For 6 crystals that contain silicon we compute the volume per atom and density with LDA+SOC, using the unnamed code, and collect the results in the table below. The column of mean atomic masses follows from the formulas and owes nothing to the calculations.

| crystal | structure | volume per atom (Å³) | mean atomic mass (u) | density (g/cm³) |
|---|---|---|---|---|
| TiSi2 | fluorite | 16.49 | 34.7 | 3.49 |
| NiSi2 | fluorite | 12.75 | 38.3 | 4.99 |
| CoSi2 | fluorite | 12.22 | 38.4 | 5.21 |
| RuSi2 | fluorite | 14.62 | 52.4 | 5.95 |
| Si2GeSn | P3m1 | 23.46 | 61.9 | 4.38 |
| WSi2 | I4/mmm | 13.13 | 80.0 | 10.11 |

WSi2 shows the highest density in the table (10.11 g/cm³), while TiSi2 shows the lowest (3.49 g/cm³). As a rule, though not without exception, the crystals with the higher density also show the higher mean atomic mass. One exception concerns CoSi2 and Si2GeSn: CoSi2 has the higher density, 5.21 g/cm³ compared with 4.38 g/cm³, but its mean atomic mass, 38.4 u, is lower than the 61.9 u of Si2GeSn. Si2GeSn is less dense than CoSi2 even though its atoms are heavier. The reason lies in the room they take up: the volume per atom is 23.46 Å³ for Si2GeSn against 12.22 Å³ for CoSi2, and density is mean atomic mass divided by volume per atom.